## Computed Poisson's ratio, transverse speed of sound and longitudinal speed of sound for crystals that contain sulfur

Calculations with PBE, run in VASP, supply the Poisson's ratio, transverse speed of sound and longitudinal speed of sound of the 11 crystals that contain sulfur in the table.

```
crystal,structure,Poisson's ratio,transverse speed of sound (km/s),longitudinal speed of sound (km/s)
Cd4Te2SeS,Pmm2,0.34,1.644,3.38
ScS,rock salt,0.27,3.848,6.90
AlInS3,R-3,0.32,2.885,5.64
Hg3TeS2,P3m1,0.36,1.345,2.89
Zn3CdS4,P-43m,0.31,2.584,4.95
Cd4TeSe2S,P3m1,0.35,1.634,3.44
BeHgS2,R3m,0.31,2.193,4.19
CeS,rock salt,0.25,2.895,5.02
BaSeS,Cc,0.33,1.692,3.37
CdHgS2,P3m1,0.36,1.662,3.54
ZnCd2Te2S,P3m1,0.37,1.460,3.24
```

The Poisson's ratio and the transverse speed of sound mostly move in opposite directions in this table. One exception involves AlInS3 and BeHgS2. Although AlInS3 has the higher Poisson's ratio, with 0.32 against 0.31, its transverse speed of sound of 2.885 km/s is higher than that of BeHgS2, 2.193 km/s.

ZnCd2Te2S has the highest Poisson's ratio in the table, 0.37, and CeS the lowest, 0.25. The 4 crystals that contain tellurium have a mean Poisson's ratio of 0.35, the others one of 0.31.